This memo covers 15 crystals of space group P4/m. For each, density, lattice parameter a and formation energy were calculated with r2SCAN, using VASP 6.6.1.

| crystal | density (g/cm³) | a (Å) | formation energy (eV/atom) |
|---|---|---|---|
| Li2NbBiO6 | 5.68 | 5.48 | −1.9307 |
| Li2VBiO6 | 5.51 | 5.32 | −1.6964 |
| Li2BiSbO6 | 6.12 | 5.46 | −1.4448 |
| Li2BiAsO6 | 5.98 | 5.26 | −1.2783 |
| HfTi5Si4 | 5.64 | 6.78 | −0.7896 |
| HfTi5Ge4 | 7.15 | 6.88 | −0.7017 |
| HfNb5B4 | 8.82 | 6.25 | −0.6666 |
| Ga4In3AgS8 | 4.54 | 7.79 | −0.6609 |
| Al5Ni4Cu | 6.03 | 6.47 | −0.6159 |
| Ga4InAg3S8 | 4.79 | 7.47 | −0.5759 |
| Hf5NbB4 | 12.04 | 6.41 | −0.5409 |
| HfTi5Ga4 | 6.92 | 7.13 | −0.4648 |
| HfTi5Sn4 | 7.49 | 7.39 | −0.2917 |
| In5Ni4Cu | 9.39 | 7.00 | −0.0899 |
| Ni4CuSn5 | 8.95 | 7.23 | 0.1594 |

Crystals with a higher formation energy mostly have a larger lattice parameter a as well. In5Ni4Cu and Ga4In3AgS8 go against this. In5Ni4Cu has the higher formation energy (−0.0899 eV/atom against −0.6609 eV/atom), yet its lattice parameter a is smaller: 7.00 Å against 7.79 Å. Li2BiAsO6 and Li2NbBiO6 are another exception. Li2BiAsO6 has the higher formation energy (−1.2783 eV/atom against −1.9307 eV/atom), but its lattice parameter a is smaller (5.26 Å against 5.48 Å). The series HfTi5Si4 −0.7896 eV/atom, HfTi5Ge4 −0.7017 eV/atom, HfTi5Sn4 −0.2917 eV/atom replaces one element by the next one down its group. Each step raises the formation energy. Ni4CuSn5 has the highest formation energy in the table, at 0.1594 eV/atom. Li2NbBiO6 has the lowest, at −1.9307 eV/atom.